## Values of volume per atom, elastic constant C12 and elastic constant C13 for crystals that contain aluminium

Listed here are the volume per atom, elastic constant C12 and elastic constant C13 of 9 crystals that contain aluminium. Each value was computed with PET-OMAD-S in UPET.

| crystal | volume per atom (Å³) | C12 (GPa) | C13 (GPa) |
|---|---|---|---|
| Al3Cu (P-3m1) | 14.742 | 65.8 | 65.30 |
| AlCN2 (P6_3/mmc) | 8.869 | 105.5 | 92.96 |
| Sc2AlGa (P4/mmm) | 18.401 | −1.2 | 69.00 |
| Al2InSbP2 (I-4m2) | 24.723 | 30.2 | 51.23 |
| Al3Pt (P-6m2) | 15.566 | 93.0 | 81.75 |
| Al2Ga3InP6 (P3m1) | 21.082 | 54.9 | 39.60 |
| Ta6AlSiC4 (P-6m2) | 12.852 | 127.0 | 184.01 |
| SrAl2InSb (P3m1) | 27.401 | 35.3 | 31.66 |
| AlGa2Bi3 (P-3m1) | 25.268 | 45.6 | 40.36 |

The volume per atom is largest for SrAl2InSb (27.401 Å³) and smallest for AlCN2 (8.869 Å³). Where the volume per atom is larger, the elastic constant C13 is mostly lower.

This does not hold for Sc2AlGa and Al3Cu. Sc2AlGa has the larger volume per atom of the two, 18.401 Å³ against 14.742 Å³. Its elastic constant C13 of 69.00 GPa is higher than the 65.30 GPa of Al3Cu. Averaged over the 3 crystals that contain indium, the volume per atom is 24.402 Å³. For the others it is 15.950 Å³.